Mean nearest-neighbour distance and surface energy for a set of films that contain oxygen

I run SevenNet-0+D3(BJ) calculations in SevenNet for 13 films that contain oxygen, and the table shows the resulting mean nearest-neighbour distance and surface energy.

| crystal | crystal structure | film | mean nearest-neighbour distance (Å) | surface energy (J/m²) |
|---|---|---|---|---|
| NbPO5(100) | P4/nmm | 9.7 Å | 1.6142 | 1.30 |
| SiGeN2O(100) | P2_1 | 9.7 Å | 1.6876 | 1.83 |
| V2O5(010) | Pmmn | 11.6 Å | 1.7200 | 0.74 |
| AlGaO3(010) | Cc | 8.4 Å | 1.7348 | 1.15 |
| GeSnO4(001) | P2_1/c | 5.1 Å | 1.8815 | 1.44 |
| Ta2O5(010) | Cmmm | 13.0 Å | 1.9380 | 0.85 |
| MgZnO2(11-20) | P3m1 | 9.8 Å | 1.9431 | 1.46 |
| Sr2TiSnO6(100) | I4/m | 5.6 Å | 2.0207 | 1.12 |
| Ti2SO(010) | Imm2 | 6.1 Å | 2.0770 | 1.71 |
| Sr3Ca2O5(010) | C2/m | 3.5 Å | 2.2367 | 1.13 |
| Ba3In2O6(101) | I4/mmm | 8.2 Å | 2.2672 | 0.82 |
| ZrSO(100) | P4/nmm | 9.0 Å | 2.3045 | 1.38 |
| Gd2O3(0001) | P-3m1 | 17.5 Å | 2.3124 | 1.14 |

NbPO5(100) has the smallest mean nearest-neighbour distance, 1.6142 Å, and Gd2O3(0001) the largest, 2.3124 Å. In this table, the mean nearest-neighbour distance does not follow the surface energy in any clear way.